Here we summarize LDA calculations in FLEUR of the minimum direct gaps for 6 crystals of space group P-4m2 that contain nitrogen. Structure relaxation had been done separately, with PBE. The mean atomic mass is not a result of the calculations. It follows directly from the formula.

```
crystal   mean atomic mass (u)  minimum direct gap (eV)
AlBN2                     16.5                    2.950
GaAlN2                    31.2                    2.650
Cu3Ag3N2                  67.8                    0.566
Ga4P3N                    48.2                    0.376
InAlN2                    42.5                    1.016
ScAlN2                    25.0                    2.804
```

On the whole, a higher mean atomic mass goes with a smaller minimum direct gap, but not in every case. One exception is Cu3Ag3N2, with a mean atomic mass of 67.8 u and a minimum direct gap of 0.566 eV, compared with Ga4P3N, with a mean atomic mass of 48.2 u and a minimum direct gap of 0.376 eV. Its mean atomic mass is higher, but its minimum direct gap is larger. The minimum direct gap spans from 0.376 eV for Ga4P3N to 2.950 eV for AlBN2.